Calculations with PBEsol in VASP were carried out for 15 crystals of three elements, and the resulting volume per atom and band gap are collected in the table. Unlike the other columns, the mean atomic mass is taken from the formula rather than from the calculations.

```
crystal   structure  mean atomic mass (u)  volume per atom (Å³)  band gap (eV)
ScAl2As3       P3m1                 53.95                  24.5           1.17
RbZnBr3         R-3                 78.11                  31.8           3.06
LaTlTe2      P2_1/m                149.62                  34.6           0.00
GaIn7As8      F-43m                 92.05                  27.5           0.00
ZnCd7S8        P3m1                 69.30                  24.1           1.13
HgPbBr6       Fm-3m                110.90                  41.6           0.00
Ga2AsN          R3m                 57.09                  16.9           0.00
Ga2AsP     P6_3/mmc                 61.34                  17.6           0.00
Sr2BiSb2       Immm                125.55                  32.4           0.00
ScAl3N4          P1                 22.74                  11.2           3.38
CdHg7Te8      F-43m                158.58                  34.6           0.00
SrMg3O4      P4/mmm                 28.07                  11.8           2.17
Sc3Al5N8         Cm                 23.86                  11.7           3.13
Ga2InAs3     Cmc2_1                 79.84                  24.4           0.16
MgGaF5         P2/m                 27.00                  11.9           3.55
```

The 3 crystals that contain aluminium have a mean band gap of 2.56 eV. For the remaining crystals it is 0.84 eV. Where a crystal has a larger band gap than another, its mean atomic mass is in most cases lower. Exceptions exist, such as Ga2InAs3 compared with Ga2AsN. The band gap of Ga2InAs3 (0.16 eV) is larger than that of Ga2AsN (0.00 eV), but its mean atomic mass (79.84 u) is higher than 57.09 u.

With PBEsol, calculated band gaps tend to come out smaller than the measured values.